Below are the formation energy, maximum zone-centre phonon frequency without LO shift, mean nearest-neighbour distance and minimum optical phonon frequency for 18 crystals of four elements. All values were calculated with SevenNet-0 using SevenNet 0.13.0.

| crystal | structure | formation energy (eV/atom) | max. phonon at Γ, no LO shift (cm⁻¹) | mean nearest-neighbour distance (Å) | min. optical phonon at Γ (cm⁻¹) |
|---|---|---|---|---|---|
| LaYSi2O7 | C2 | -3.2520 | 979.20 | 1.77 | 66.2 |
| Zn2AlGa3O8 | R-3m | -2.0155 | 670.55 | 1.97 | 115.8 |
| TaSi5Ge2C4 | P3m1 | 0.1004 | 821.79 | 2.01 | -28.7 |
| ScZn3InO6 | R3m | -1.9354 | 626.74 | 2.02 | 52.5 |
| NaLiSO | P3m1 | -1.0270 | 880.90 | 2.04 | -72.0 |
| Sr2NbRuO6 | C2/m | -2.3921 | 707.79 | 2.13 | 25.1 |
| TaNbAg2O6 | P4/mmm | -1.8891 | 886.08 | 2.17 | -140.8 |
| Mg2HfSnO6 | P4/mmm | -2.0873 | 840.44 | 2.17 | -239.5 |
| Ba3Ti2NbO9 | P4/mmm | -3.0275 | 481.67 | 2.19 | -208.6 |
| Li2PdPbO4 | I-4m2 | -1.1432 | 377.86 | 2.21 | -46.9 |
| AlIn5As3N3 | Cm | -0.0579 | 554.38 | 2.23 | 29.8 |
| Ta5CrSi3C3 | Cm | -0.4069 | 624.83 | 2.26 | 73.6 |
| ZrHfSO | P3m1 | -1.7452 | 325.86 | 2.42 | 80.8 |
| YVCoAg | Amm2 | 0.2179 | 250.03 | 2.51 | 77.5 |
| NiPtRhRu | Pmmm | 0.0362 | 203.85 | 2.66 | 31.4 |
| AlGa2Sb2As | I-4m2 | 0.0297 | 206.22 | 2.78 | 32.9 |
| La4InGe4Sn | P4/m | -0.8302 | 181.57 | 2.90 | 34.2 |
| SnPb2Te2Se | Imm2 | -0.4367 | 115.54 | 3.06 | 35.8 |

On the whole, the maximum zone-centre phonon frequency without LO shift is lower where the mean nearest-neighbour distance is larger. TaNbAg2O6 goes against this tendency. Its mean nearest-neighbour distance is larger than that of Zn2AlGa3O8 (2.17 Å against 1.97 Å), yet its maximum zone-centre phonon frequency without LO shift, 886.08 cm⁻¹, is higher than the 670.55 cm⁻¹ of Zn2AlGa3O8. Another case to look at is Mg2HfSnO6 compared with ScZn3InO6. Although Mg2HfSnO6 has the larger mean nearest-neighbour distance of the two, at 2.17 Å against 2.02 Å, its maximum zone-centre phonon frequency without LO shift is higher: 840.44 cm⁻¹ for Mg2HfSnO6, 626.74 cm⁻¹ for ScZn3InO6.

When reading the phonon frequencies below, treat any negative value as an imaginary frequency. Such a frequency shows that the structure is not stable in this form.